The maximum atomic spin moments of crystals that contain oxygen

Below are calculated values for 15 crystals that contain oxygen. The table gives the maximum atomic spin moments, computed with HSE06 in the unnamed code. These calculations start from structures relaxed with a different method, PBEsol. The mean atomic mass column is not computed. It is fixed by the chemical formula.

<table>
<tr><th>crystal</th><th>max. spin moment of an atom (μB)</th><th>mean atomic mass (u)</th></tr>
<tr><td>SmClO (P4/nmm)</td><td>4.887</td><td>67</td></tr>
<tr><td>AlFeO3 (R32)</td><td>4.000</td><td>26</td></tr>
<tr><td>LaCrSbO (P4/nmm)</td><td>3.654</td><td>82</td></tr>
<tr><td>Ba2FePbO6 (Fm-3m)</td><td>3.509</td><td>63</td></tr>
<tr><td>Y2MnCoO6 (P-6m2)</td><td>3.235</td><td>39</td></tr>
<tr><td>MnCrO4 (Cmmm)</td><td>2.521</td><td>28</td></tr>
<tr><td>MgCoGeO4 (Imma)</td><td>2.497</td><td>31</td></tr>
<tr><td>Cr3PO7 (R3m)</td><td>2.362</td><td>27</td></tr>
<tr><td>PrYO2F2 (R3m)</td><td>1.897</td><td>50</td></tr>
<tr><td>TiNiO3 (R-3)</td><td>1.689</td><td>31</td></tr>
<tr><td>TiNi4PbO8 (F-43m)</td><td>1.677</td><td>44</td></tr>
<tr><td>SrTi3O6 (P4/mmm)</td><td>1.665</td><td>33</td></tr>
<tr><td>ZnNi2O4 (I4_1/a)</td><td>0.885</td><td>35</td></tr>
<tr><td>TiVO4 (Pmc2_1)</td><td>0.772</td><td>27</td></tr>
<tr><td>Hf2Ti4TaNbO16 (Imm2)</td><td>0.537</td><td>45</td></tr>
</table>

The maximum atomic spin moment is largest for SmClO (4.887 μB) and smallest for Hf2Ti4TaNbO16 (0.537 μB). Here the maximum atomic spin moment and the mean atomic mass seem unrelated. Neither tracks the other in a clear way. The mean maximum atomic spin moment is 1.268 μB for the 5 crystals that contain titanium, and 2.945 μB for the others.